# The surface energy and mean nearest-neighbour distance of films that contain calcium

We calculated the surface energy and mean nearest-neighbour distance of 8 films that contain calcium with PET-MAD-S 1.6 in UPET. The table reports the results.

```
crystal           crystal structure    film  surface energy (J/m²)  mean nearest-neighbour distance (Å)
CaGe2(11-20)                 P6_3mc   6.0 Å                  0.888                                 2.63
CaAgSb(010)                    Pnma   9.1 Å                  0.846                                 2.86
CaCdF4(100)                    Pmmn   5.8 Å                  0.775                                 2.28
CaGa2Sb2(11-20)                R-3m   6.5 Å                  0.770                                 2.67
CaZnCdSb2(11-20)               P3m1   4.5 Å                  0.519                                 2.79
CaAl2C2(110)                   P2/m  10.0 Å                  0.474                                 2.02
CaSe(001)                 rock salt  14.7 Å                  0.438                                 2.94
CaCdAsCl(11-20)               P-6m2   9.3 Å                  0.245                                 2.63
```

At 2.94 Å, the mean nearest-neighbour distance of CaSe(001) is the largest in the table. At the other end stands CaAl2C2(110), with 2.02 Å. Sorting the crystals by mean nearest-neighbour distance leaves their surface energies without a recognizable pattern.